This entry collects maximum gap near the Fermi level and maximum atomic spin moment for 9 point defects in crystals that contain phosphorus. The values come from r2SCAN+rVV10 calculations carried out in VASP 6.6.1. Structural relaxation was carried out separately, with r2SCAN, before these values were calculated.

| crystal | crystal structure | defect | max. gap near the Fermi level (eV) | max. spin moment of an atom (μB) |
|---|---|---|---|---|
| BPO4 | I-4 | B-on-P antisite, cell of 30 atoms | 6.46 | 0.413 |
| Li14P2N6O3 | P-3 | Li vacancy (9-fold site), cell of 24 atoms | 4.25 | 0.155 |
| Li6PBrO5 | F-43m | P vacancy, cell of 51 atoms | 3.94 | 1.032 |
| AlPS4 | I-4 | 20% Ge | 2.68 | 0.093 |
| Cs3P2Cl9 | P-3m1 | P vacancy, cell of 27 atoms | 2.24 | 0.238 |
| K4CdP2 | R-3m | K vacancy (10-fold site), cell of 27 atoms | 1.02 | 0.072 |
| B2PN | R3m | P vacancy, cell of 27 atoms | 0.99 | 0.388 |
| MgGeP2 | I-42d | Sn-doped, cell of 32 atoms | 0.55 | 0.416 |
| B2AsP | P-4m2 | As vacancy, cell of 31 atoms | 0.44 | 0.108 |

No clear trend links the maximum atomic spin moment to the maximum gap near the Fermi level among these crystals. The 3 crystals that contain oxygen have a mean maximum gap near the Fermi level of 4.88 eV. For the remainder the mean is 1.32 eV. The maximum gap near the Fermi level ranges from 0.44 eV for the As vacancy in B2AsP to 6.46 eV for the B-on-P antisite in BPO4.